**Table of change in volume per atom, substitution energy and distance to the site's neighbours for magnesium-doped crystals**

Change in volume per atom, substitution energy and distance to the site's neighbours, calculated with SevenNet-0 in SevenNet, for 13 magnesium-doped crystals. Values are below.

\begin{tabular}{lrrrrr}
\hline
crystal & crystal structure & defect & change in volume (\%) & substitution energy (eV) & mean distance to neighbours (Å) \\
\hline
ZnAl2O4 & spinel & Mg-doped, cell of 28 atoms & -0.123 & -2.544 & 1.964 \\
AlGa2N3 & I-4m2 & Mg-doped, cell of 30 atoms & 1.466 & 2.153 & 2.049 \\
Si4Ge3C & P-43m & Mg-doped, cell of 32 atoms & 1.023 & 0.101 & 2.123 \\
YSc2N3 & Pmmm & Mg-doped, cell of 24 atoms & -2.537 & 2.023 & 2.310 \\
TiCrB4 & P6/mmm & Mg-doped, cell of 24 atoms & 0.603 & 2.346 & 2.372 \\
ZnCr2S4 & spinel & Mg-doped, cell of 28 atoms & 1.266 & -1.128 & 2.422 \\
Zn2Cd3HgS6 & Cm & Mg-doped, cell of 36 atoms & -0.715 & -1.556 & 2.457 \\
Zn3CdSeS3 & P3m1 & Mg-doped, +3\% biaxial strain in the (0001) plane, cell of 32 atoms & 0.425 & -1.269 & 2.474 \\
AlGa2In2P5 & R3m & Mg-doped, cell of 30 atoms & -0.223 & -0.376 & 2.492 \\
CaNiH3 & cubic perovskite & Mg-doped, cell of 40 atoms & -2.104 & 1.235 & 2.496 \\
AlP & wurtzite & Mg-doped, cell of 36 atoms & 1.218 & 0.469 & 2.500 \\
Cd6Se5S & R3 & Mg-doped, cell of 24 atoms & -0.879 & -1.238 & 2.603 \\
NiSi2 & fluorite & Mg-doped, cell of 48 atoms & 2.399 & 2.768 & 2.608 \\
\hline
\end{tabular}

In this table, substitution energy does not track distance to the site's neighbours in any visible way. Defects: neutral. Energies: atoms exchanged with the pure elements.